**Table of elastic constant C11, density of states near the Fermi level and shear modulus for crystals of two elements**

We calculate the elastic constant C11, density of states near the Fermi level and shear modulus of 18 crystals of two elements with PBE in VASP, and the table below gives the results.

| crystal | C11 (GPa) | DOS within 0.2 eV of the Fermi level (states/eV per atom) | shear modulus (GPa) |
|---|---|---|---|
| FeRu (CsCl type) | 277 | 1.39 | 94 |
| Mn3Pt (Cu3Au type) | 416 | 1.21 | 174 |
| LiPd3 (Cu3Au type) | 152 | 0.99 | 41 |
| MoC (rock salt) | 660 | 0.65 | 160 |
| NaTl2 (P6/mmm) | 30 | 0.60 | 4 |
| LuAg (CsCl type) | 104 | 0.55 | 31 |
| MnS (rock salt) | 110 | 0.51 | 40 |
| RhW (P4/mmm) | 601 | 0.49 | 156 |
| MgIn3 (P4/mmm) | 53 | 0.47 | 10 |
| MgCd (WC type) | 55 | 0.33 | 15 |
| Cd2Pt (antifluorite) | 101 | 0.31 | 15 |
| AgAu (R-3m) | 151 | 0.28 | 25 |
| Zn3Mo (Cu3Au type) | 209 | 0.26 | 75 |
| MgB2 (P6/mmm) | 428 | 0.23 | 120 |
| SiSn (R-3m) | 110 | 0.23 | 37 |
| GePb (zinc blende) | 51 | 0.19 | 16 |
| LaB6 (Pm-3m) | 472 | 0.13 | 130 |
| Si5C (P3m1) | 164 | 0.10 | 63 |

NaTl2 gives the lowest elastic constant C11 we find in this table, 30 GPa, while MoC gives the highest elastic constant C11, 660 GPa. As a tendency, the table pairs a higher elastic constant C11 with a higher shear modulus. RhW and Mn3Pt go against this tendency: RhW has the higher elastic constant C11 (601 GPa against 416 GPa), yet its shear modulus is lower, 156 GPa against 174 GPa.